**A table of crystals that contain tantalum with their density of states near the Fermi level, mean nearest-neighbour distance and density**

Below are 9 crystals that contain tantalum. Their density of states near the Fermi level, mean nearest-neighbour distance and density come from HISS+SOC calculations carried out in the unnamed code.

| crystal | DOS within 0.2 eV of the Fermi level (states/eV per atom) | mean nearest-neighbour distance (Å) | density (g/cm³) |
|---|---|---|---|
| Ta3Pt (Pm-3n) | 0.8 | 2.65 | 17.93 |
| Ta3Pd (Pm-3n) | 0.8 | 2.65 | 15.74 |
| TaNbN (P4/nmm) | 0.4 | 2.23 | 12.35 |
| TaCrN (P4/nmm) | 0.3 | 2.11 | 12.66 |
| TiTaAlC (P6_3mc) | 0.3 | 2.29 | 8.08 |
| Ta6CN2 (P-31m) | 0.2 | 2.15 | 15.70 |
| TaAlN (P4/nmm) | 0.2 | 2.32 | 9.30 |
| Ta3Ir (Pm-3n) | 0.2 | 2.64 | 18.16 |
| TaAl3 (I4/mmm) | 0.1 | 2.70 | 7.00 |

The mean nearest-neighbour distance ranges from 2.11 Å for TaCrN to 2.70 Å for TaAl3. Knowing the mean nearest-neighbour distance of a crystal in this table says little about its density.